Ionisation energy, electron affinity and minimum direct gap, computed for films with (110) faces that contain tellurium

The table below lists ionisation energy, electron affinity and minimum direct gap for 11 films with (110) faces that contain tellurium, all calculated with PBE in CP2K. All structures were first relaxed with PBEsol.

```json
[
  {"crystal": "Sn3TeSe3S2(110)", "crystal structure": "–", "film": "8 Å, Te at the surface", "ionisation energy (eV)": 5.45, "electron affinity (eV)": 5.062, "minimum direct gap (eV)": 0.40},
  {"crystal": "ReMoTe2S2(110)", "crystal structure": "Imm2", "film": "10.0 Å", "ionisation energy (eV)": 4.69, "electron affinity (eV)": 4.508, "minimum direct gap (eV)": 0.33},
  {"crystal": "Sn4Pb2Te3Se3(110)", "crystal structure": "P2/m", "film": "3.8 Å", "ionisation energy (eV)": 4.38, "electron affinity (eV)": 4.171, "minimum direct gap (eV)": 0.21},
  {"crystal": "HgTe(110)", "crystal structure": "zinc blende", "film": "9.2 Å", "ionisation energy (eV)": 4.77, "electron affinity (eV)": 4.104, "minimum direct gap (eV)": 0.67},
  {"crystal": "Pb2TeSe(110)", "crystal structure": "Pmc2_1", "film": "12.7 Å", "ionisation energy (eV)": 4.52, "electron affinity (eV)": 3.815, "minimum direct gap (eV)": 0.70},
  {"crystal": "Pb5TeS4(110)", "crystal structure": "I4/m", "film": "20.1 Å", "ionisation energy (eV)": 4.21, "electron affinity (eV)": 3.641, "minimum direct gap (eV)": 0.57},
  {"crystal": "CdTe(110)", "crystal structure": "zinc blende", "film": "9.2 Å", "ionisation energy (eV)": 5.22, "electron affinity (eV)": 3.569, "minimum direct gap (eV)": 1.65},
  {"crystal": "GaAgTe2(110)", "crystal structure": "I-42d", "film": "4.4 Å", "ionisation energy (eV)": 5.23, "electron affinity (eV)": 3.395, "minimum direct gap (eV)": 1.85},
  {"crystal": "Pb4TeSe2S(110)", "crystal structure": "P4mm", "film": "6.1 Å", "ionisation energy (eV)": 4.33, "electron affinity (eV)": 3.279, "minimum direct gap (eV)": 1.05},
  {"crystal": "Pb5Te4Se(110)", "crystal structure": "I4/mmm", "film": "6.4 Å", "ionisation energy (eV)": 4.08, "electron affinity (eV)": 3.231, "minimum direct gap (eV)": 0.86},
  {"crystal": "KNaLi2Te2(110)", "crystal structure": "Pmma", "film": "9.3 Å", "ionisation energy (eV)": 4.33, "electron affinity (eV)": 2.278, "minimum direct gap (eV)": 2.05}
]
```

Of the crystals listed, KNaLi2Te2(110) has the largest minimum direct gap, 2.05 eV, and Sn4Pb2Te3Se3(110) the smallest, 0.21 eV. A larger minimum direct gap goes, on the whole, with a smaller electron affinity. Compared with Sn4Pb2Te3Se3(110), Sn3TeSe3S2(110) has a larger minimum direct gap, 0.40 eV against 0.21 eV. Even so, its electron affinity of 5.062 eV is larger than that of Sn4Pb2Te3Se3(110), 4.171 eV. Another exception is formed by CdTe(110) and Pb5Te4Se(110), since CdTe(110) combines the larger minimum direct gap (1.65 eV, versus 0.86 eV for Pb5Te4Se(110)) with an electron affinity that is larger (3.569 eV, versus 3.231 eV). Split by whether they contain sulfur, the crystals give mean minimum direct gaps of 0.59 eV for the 4 that do and 1.14 eV for the others.